Calculated distance to the site's neighbours, maximum atomic spin moment and change in volume per atom for bismuth-doped crystals

Calculated values of the distance to the site's neighbours, maximum atomic spin moment and change in volume per atom are reported for 10 bismuth-doped crystals. All calculations were performed with GPAW at the PBE level.

```
crystal    crystal structure                                                               defect  mean distance to neighbours (Å)  max. spin moment of an atom (μB)  change in volume (%)
K2Te                    Immm    Bi-doped, +1% biaxial strain in the (110) plane, cell of 24 atoms                           3.6566                              0.23                  0.74
Si4SnC5                 P3m1                                           Bi-doped, cell of 40 atoms                           2.2494                              0.15                  1.27
MnZn5Se6                Pmm2                                           Bi-doped, cell of 24 atoms                           2.7023                              3.91                  1.78
S                     P3_121                                           Bi-doped, cell of 27 atoms                           2.5646                              0.27                  2.56
Li2S                    Immm  Bi-doped, +3.6% biaxial strain in the (110) plane, cell of 24 atoms                           2.7341                              0.22                  3.01
ZrHfO4                 P-4m2                                           Bi-doped, cell of 24 atoms                           2.2234                              0.15                  3.18
MnS                     R-3m                                           Bi-doped, cell of 28 atoms                           2.7678                              4.06                  3.27
Sr2TiSnO6               I4/m                                           Bi-doped, cell of 40 atoms                           2.1820                              0.18                  3.89
Ni2SiO4               spinel                                           Bi-doped, cell of 28 atoms                           2.3149                              1.60                  6.91
GeO2                P4_12_12                                           Bi-doped, cell of 24 atoms                           2.1267                              0.18                  8.00
```

In most cases, the distance to the site's neighbours is larger where the maximum atomic spin moment is larger. An exception is provided by Bi-doped MnZn5Se6 and Bi-doped K2Te: Bi-doped MnZn5Se6 has the larger maximum atomic spin moment (3.91 μB against 0.23 μB), yet its distance to the site's neighbours is smaller (2.7023 Å against 3.6566 Å).